The table below gives the densities of states near the Fermi level of 7 crystals of space group I4_1/amd, calculated with r2SCAN in GPAW 26.7.0. Before these calculations, the crystal structures were relaxed with PBEsol. Mean atomic masses are taken from the formulae and do not come from the calculations.

| crystal | DOS within 0.2 eV of the Fermi level (states/eV per atom) | mean atomic mass (u) |
|---|---|---|
| SrSi2 | 0.26 | 47.9 |
| CaSi2 | 0.24 | 32.1 |
| GaCuSe2 | 0.36 | 72.8 |
| Si | 0.33 | 28.1 |
| Ge | 0.36 | 72.6 |
| BaGe2 | 0.36 | 94.2 |
| NbS2 | 0.35 | 52.3 |

For the 3 crystals that contain silicon, the density of states near the Fermi level averages 0.28 states/eV per atom. The remaining entries average 0.36 states/eV per atom. On the whole, a higher mean atomic mass goes with a higher density of states near the Fermi level. SrSi2 is an exception: its mean atomic mass is higher than that of Si (47.9 u against 28.1 u), yet its density of states near the Fermi level is lower (0.26 states/eV per atom against 0.33 states/eV per atom).